The formation energy, maximum atomic spin moment and band gap of crystals that contain zirconium

Using GPAW and the r2SCAN method, we computed the formation energy, maximum atomic spin moment and band gap for 9 crystals that contain zirconium, and the table gathers them in one place. The mean atomic mass was not computed in the calculations but derived from the formula.

| crystal | formation energy (eV/atom) | mean atomic mass (u) | max. spin moment of an atom (μB) | band gap (eV) |
|---|---|---|---|---|
| ZrHf2VO8 (Cmmm) | −3.400 | 52 | 0.98 | 0.512 |
| Sr2ZrRuO6 (I4/m) | −2.826 | 46 | 1.48 | 0.000 |
| ZrRuPb2O6 (P4/mmm) | −1.870 | 70 | 1.57 | 0.000 |
| Sr2ZrRuO6 (P4/mmm) | −2.778 | 46 | 1.58 | 0.000 |
| ZrHf2MoO8 (P-42m) | −3.290 | 56 | 1.64 | 1.861 |
| ZrNiO3 (R3c) | −2.651 | 40 | 1.64 | 2.708 |
| ZrVN2 (P4/mmm) | −1.527 | 43 | 1.86 | 0.000 |
| Zr2HfVN4 (Pmm2) | −1.754 | 58 | 2.03 | 0.000 |
| ZrHfCrN3 (P3m1) | −1.507 | 61 | 2.44 | 0.000 |

Of all the crystals in the table, ZrHfCrN3 has the largest maximum atomic spin moment, at 2.44 μB, and ZrHf2VO8 has the smallest, at 0.98 μB. The formation energy and the maximum atomic spin moment are broadly linked, in that crystals with a higher formation energy mostly show a larger maximum atomic spin moment. The tendency does not hold everywhere. Compared with ZrHf2MoO8, ZrRuPb2O6 has a higher formation energy (−1.870 eV/atom against −3.290 eV/atom) but a smaller maximum atomic spin moment (1.57 μB against 1.64 μB). Of the crystals in the table, 6 contain oxygen. Their mean maximum atomic spin moment is 1.48 μB, against 2.11 μB for the others.